For 13 crystals that contain germanium, the table gives the densities of states at the Fermi level that VASP 6.6.1 yields at the r2SCAN level. A relaxation with PBEsol precedes these calculations and fixes the structures. Unlike the other columns, the mean atomic mass depends only on the formula.

| crystal | structure | mean atomic mass (u) | DOS at the Fermi level (states/eV per atom) |
|---|---|---|---|
| PdPtGe2 | P4mm | 111.69 | 0.15 |
| Ta3Pt3SiGe2 | P-6 | 144.60 | 0.55 |
| GeO2 | fluorite | 34.88 | 0.01 |
| Ta3Ru3SiGe2 | P-6 | 113.27 | 0.67 |
| Mn2AlGaGe2 | P4mm | 58.64 | 0.31 |
| SiGeC | P3m1 | 37.58 | 0.18 |
| CaGe2 | R-3m | 61.78 | 0.10 |
| GePbC | P3m1 | 97.28 | 0.34 |
| PdPtGe2 | Pmc2_1 | 111.69 | 0.27 |
| NiPdGe2 | P4mm | 77.59 | 0.27 |
| NiPtSiGe | Pmn2_1 | 88.62 | 0.26 |
| LaYPt4Ge4 | P4mm | 129.87 | 0.51 |
| Ta3Co3SiGe2 | P-6 | 99.22 | 0.62 |

At 0.67 states/eV per atom, the density of states at the Fermi level of Ta3Ru3SiGe2 exceeds that of every other crystal here, and at 0.01 states/eV per atom, the density of states at the Fermi level of GeO2 falls below all the rest. Where the density of states at the Fermi level is higher, the mean atomic mass is usually higher too. An exception is Mn2AlGaGe2, whose density of states at the Fermi level of 0.31 states/eV per atom is higher than that of PdPtGe2 (P4mm) (0.15 states/eV per atom), while its mean atomic mass, 58.64 u, is lower than that of PdPtGe2 (P4mm), 111.69 u. The 3 crystals that contain tantalum have a mean density of states at the Fermi level of 0.61 states/eV per atom, the others one of 0.24 states/eV per atom. Whether all of these crystals can be made lies beyond what such calculations show, and some are known only on paper.